Below are 13 crystals with the Heusler structure that contain copper with their density of states near the Fermi level, density, Fermi velocity and lattice parameter a, each calculated with LDA using GPAW.

| crystal | DOS within 0.2 eV of the Fermi level (states/eV per atom) | density (g/cm³) | mean Fermi velocity (×10⁵ m/s) | a (Å) |
|---|---|---|---|---|
| CuAg2Sn | 0.2 | 10.1 | 12.033 | 6.3959 |
| LiCu2Si | 0.2 | 6.0 | 10.933 | 5.6338 |
| Cu2AgGe | 0.2 | 9.5 | 10.110 | 6.0001 |
| LiAlCu2 | 0.3 | 5.6 | 11.178 | 5.7529 |
| LiZnCu2 | 0.3 | 7.2 | 11.209 | 5.6914 |
| HfZnCu2 | 0.3 | 11.3 | 6.217 | 6.0176 |
| HfInCu2 | 0.3 | 11.5 | 7.400 | 6.2418 |
| LuInCu2 | 0.3 | 10.8 | 7.254 | 6.3619 |
| ZrInCu2 | 0.3 | 9.0 | 7.025 | 6.2690 |
| ZrZnCu2 | 0.3 | 8.5 | 5.656 | 6.0531 |
| YInCu2 | 0.3 | 8.2 | 6.694 | 6.4498 |
| MnAlCu2 | 0.4 | 7.2 | 6.579 | 5.7663 |
| TiZnCu2 | 0.4 | 8.0 | 4.531 | 5.8320 |

The density and the lattice parameter a tend to move in the same direction here, so crystals with a higher density generally have a larger lattice parameter a. One exception is HfZnCu2, with a density of 11.3 g/cm³ and a lattice parameter a of 6.0176 Å, compared with YInCu2, with a density of 8.2 g/cm³ and a lattice parameter a of 6.4498 Å. Its density is higher, but its lattice parameter a is smaller. HfInCu2 and CuAg2Sn also go against the tendency. The density of HfInCu2 is higher (11.5 g/cm³ against 10.1 g/cm³), but its lattice parameter a (6.2418 Å) is smaller than that of CuAg2Sn (6.3959 Å).